**Elastic constant C12, mean nearest-neighbour distance and density calculated for elemental crystals**

For 7 elemental crystals, the elastic constant C12, mean nearest-neighbour distance and density were calculated with revPBE+D3(BJ) using CP2K and are given below.

| crystal | C12 (GPa) | mean nearest-neighbour distance (Å) | density (g/cm³) |
|---|---|---|---|
| Ag (fcc) | 104 | 2.8636 | 10.79 |
| Al (fcc) | 67 | 2.7725 | 2.97 |
| Sn (fcc) | 55 | 3.3476 | 7.43 |
| Cd (hcp) | 51 | 2.9464 | 8.87 |
| Tl (hcp) | 28 | 3.4046 | 11.48 |
| Te (P3_221) | 12 | 2.9314 | 6.70 |
| Se (P3_221) | 10 | 2.4686 | 5.65 |

The density does not follow the elastic constant C12 in any clear way here. The elastic constant C12 ranges from 10 GPa for Se to 104 GPa for Ag.